## Calculated band gaps of crystals that contain zinc

For this report I calculated the band gaps of 13 crystals that contain zinc, using PBEsol in the unnamed code, and the results are gathered in the table below. The mean atomic mass was not calculated but simply worked out from each formula.

```
crystal	mean atomic mass (u)	band gap (eV)
ZnTe (zinc blende)	96	1.23
ZnO (Cm)	41	0.71
Ca2ZnN2 (I4/mmm)	35	0.66
CaZnF4 (I4_1/a)	30	5.20
ZnF2 (Pnnm)	34	3.45
ZnBi3 (Cu3Au type)	173	0.00
ZnSe (P4/nmm)	72	1.12
ZnCu (Pmma)	64	0.00
ZnCu2 (CdI2 type)	64	0.00
ZnCu2GeS4 (I-42m)	49	0.40
TiZnO3 (P-1)	32	3.24
Zn3In2Au3 (P1)	127	0.00
Zn5Ru4Sn7 (P1)	98	0.00
```

In most cases a higher mean atomic mass goes with a smaller band gap. ZnTe goes against this. Its mean atomic mass is higher than that of ZnCu2GeS4 (96 u against 49 u), yet its band gap is larger (1.23 eV against 0.40 eV).